**Density and lattice parameter a for crystals with the bcc structure**

The table lists density and lattice parameter a for 8 crystals with the bcc structure, calculated with PBEsol+D4 in VASP 6.6.1.

```
crystal	density (g/cm³)	a (Å)
Fe	8.71	2.77
V	6.61	2.95
W	19.64	3.14
Li	0.57	3.43
Zr	7.03	3.51
Sn	7.81	3.70
Bi	11.89	3.88
I	6.62	3.99
```

The highest density belongs to W (19.64 g/cm³), the lowest to Li (0.57 g/cm³). In this table the density and the lattice parameter a show no clear relation. The density barely separates V from I (6.61 g/cm³, 6.62 g/cm³). The lattice parameter a does: 2.95 Å for V, 3.99 Å for I.